The table lists the volume per atom and maximum atomic spin moment of 9 crystals of three elements, calculated with PBEsol in VASP 6.6.1.

```
crystal   structure  volume per atom (Å³)  max. spin moment of an atom (μB)
CuSnO2         Imma                16.695                              0.17
Co2SiGe      P2_1/m                11.998                              0.27
Mn3InN        Pm-3m                11.189                              1.11
HfMnSi2      Pmn2_1                13.959                              1.11
Fe2CoCu      P4/mmm                11.006                              2.48
MnRuO4         Pmmm                 9.750                              2.52
CrTlS2         R-3m                20.962                              2.55
FeCo12Ir        R-3                10.761                              2.56
MnCoS         P-43m                13.261                              3.47
```

For these crystals, knowing the volume per atom says little about the maximum atomic spin moment. The maximum atomic spin moment is largest for MnCoS and smallest for CuSnO2.